### Calculated band gaps of crystals that contain tellurium

For 6 crystals that contain tellurium, the band gaps were calculated with r2SCAN+D4 in the unnamed plane-wave code, and the results are collected in the following table. Prior to these calculations, the structures had been relaxed with PBE. It should be borne in mind that the mean atomic mass is determined by the chemical formula alone and was not calculated.

| crystal | structure | mean atomic mass (u) | band gap (eV) |
|---|---|---|---|
| Mg2ZnCdTe4 | Cm | 92.1 | 1.9 |
| MgZnCd2Te4 | Amm2 | 103.1 | 1.4 |
| MgHgTeSe | R3m | 107.9 | 0.6 |
| Mg2ZnCd4HgTe8 | Imm2 | 111.6 | 1.0 |
| CdHgTeS | P3m1 | 118.2 | 0.0 |
| MgCd2HgTe4 | Amm2 | 120.0 | 0.7 |

A tendency is seen for the mean atomic mass to decrease as the band gap increases: crystals with a larger band gap mostly show a lower mean atomic mass. An exception is provided by Mg2ZnCd4HgTe8 and MgHgTeSe. The band gap is larger for Mg2ZnCd4HgTe8, at 1.0 eV compared with 0.6 eV, yet the mean atomic mass of Mg2ZnCd4HgTe8 is higher, at 111.6 u compared with 107.9 u. Averaged over the 3 crystals that contain zinc, the band gap amounts to 1.4 eV. For the rest of the table the corresponding mean is 0.4 eV. At one end of the range lies Mg2ZnCdTe4, with a band gap of 1.9 eV, and at the other end lies CdHgTeS, with a band gap of 0.0 eV.

Whether each of these crystals can actually be made is not established by such calculations. Some are known only as computed structures.